**Crystals of space group I-42m: elastic constant C33, bulk modulus and Young's modulus**

This table holds 12 crystals of space group I-42m. For each one it gives the elastic constant C33, bulk modulus and Young's modulus, as calculated with PBE in VASP 6.6.1.

| crystal | C33 (GPa) | bulk modulus (GPa) | Young's modulus (GPa) |
|---|---|---|---|
| Be3CdO4 | 202.95 | 170.4 | 204.6 |
| Si7C | 182.59 | 108.0 | 184.3 |
| Zr2GeSnO8 | 266.99 | 187.0 | 168.5 |
| Si7Ge | 147.56 | 85.3 | 148.0 |
| Si7Sn | 134.03 | 79.2 | 133.5 |
| Al4As3P | 108.92 | 71.0 | 104.3 |
| In4As3P | 74.38 | 51.1 | 67.9 |
| KLi2PS4 | 34.04 | 28.6 | 40.6 |
| Li3PSe4 | 30.56 | 26.6 | 27.2 |
| KNa2PS4 | 25.54 | 22.6 | 24.9 |
| KTaAg2S4 | 27.96 | 32.5 | 19.3 |
| KNbAg2S4 | 27.06 | 32.0 | 18.8 |

The table shows a trend. When the Young's modulus is higher, the elastic constant C33 is mostly higher too. Zr2GeSnO8 and Be3CdO4 are a counterexample. With 204.6 GPa against 168.5 GPa, Be3CdO4 has the higher Young's modulus. But its elastic constant C33 is lower: 202.95 GPa, against 266.99 GPa for Zr2GeSnO8. Split the table in two. The 4 crystals that contain sulfur have a mean Young's modulus of 25.9 GPa. The remaining ones average 129.8 GPa.